The table below gives volume per atom and shortest interatomic distance for 9 crystals that contain nickel, calculated with PBEsol using the unnamed code.

```
crystal	structure	volume per atom (Å³)	shortest distance (Å)
AlNi3	P6_3/mmc	10.92	2.466
Ni2P	P-62m	10.76	2.181
Li2NiO2	P-3m1	8.33	1.889
NiBi	NiAs type	18.86	2.583
LaNiO3	cubic perovskite	10.81	1.890
MnNiGe	Pnma	12.42	2.293
ZnNi3N	Pm-3m	10.22	1.855
Ni3CuN	Pm-3m	10.00	1.842
Ni3Ge	Cu3Au type	10.95	2.493
```

Across the table, a larger volume per atom tends to go with a larger shortest interatomic distance. Compare LaNiO3 with Ni2P. Although LaNiO3 has the larger volume per atom (10.81 Å³, against 10.76 Å³), its shortest interatomic distance of 1.890 Å is smaller than the 2.181 Å of Ni2P. NiBi has the largest volume per atom in the table, at 18.86 Å³. The smallest volume per atom belongs to Li2NiO2, at 8.33 Å³. With volumes per atom of 10.92 Å³ and 10.81 Å³, AlNi3 and LaNiO3 are nearly alike in this respect. Their shortest interatomic distances, however, are 2.466 Å and 1.890 Å.